Table of lattice parameter a, formation energy and Fermi velocity for crystals with the Heusler structure

For 15 crystals with the Heusler structure we computed the lattice parameter a, formation energy and Fermi velocity with PW91 in GPAW, and the results are collected in the table. The mean atomic mass is included for reference and is simply worked out from the formula of each crystal.

| crystal | a (Å) | formation energy (eV/atom) | mean Fermi velocity (×10⁵ m/s) | mean atomic mass (u) |
|---|---|---|---|---|
| TiAlNi2 | 5.8955 | -0.633 | 3.07 | 48.1 |
| TiNbRu2 | 6.2553 | -0.465 | 3.23 | 85.7 |
| MnRh2Sn | 6.3034 | -0.389 | 4.20 | 94.9 |
| AlNi2Ge | 5.8321 | -0.360 | 7.15 | 54.2 |
| ScZn2Ni | 6.1826 | -0.326 | 4.87 | 58.6 |
| CuRh2Sn | 6.2299 | -0.324 | 5.08 | 97.0 |
| LiZn2Ni | 5.8784 | -0.256 | 7.97 | 49.1 |
| TiZn2Ni | 6.0033 | -0.222 | 2.80 | 59.3 |
| Zn2NiAu | 6.1019 | -0.178 | 8.12 | 96.6 |
| AlNi2W | 5.9125 | -0.164 | 3.84 | 82.1 |
| NbMnRu2 | 6.1926 | -0.158 | 3.42 | 87.5 |
| MnInNi2 | 6.0515 | -0.089 | 4.68 | 71.8 |
| Ni2RuGe | 5.8558 | 0.104 | 1.73 | 72.8 |
| NbIrRu2 | 6.2423 | 0.136 | 2.30 | 121.8 |
| Mg2MnIn | 6.8309 | 0.159 | 5.22 | 54.6 |

Sorted from the highest Fermi velocity to the lowest Fermi velocity, the list starts with Zn2NiAu at 8.12 ×10⁵ m/s and ends with Ni2RuGe at 1.73 ×10⁵ m/s. Taken side by side, the mean atomic mass and the Fermi velocity of these crystals scatter without a clear pattern.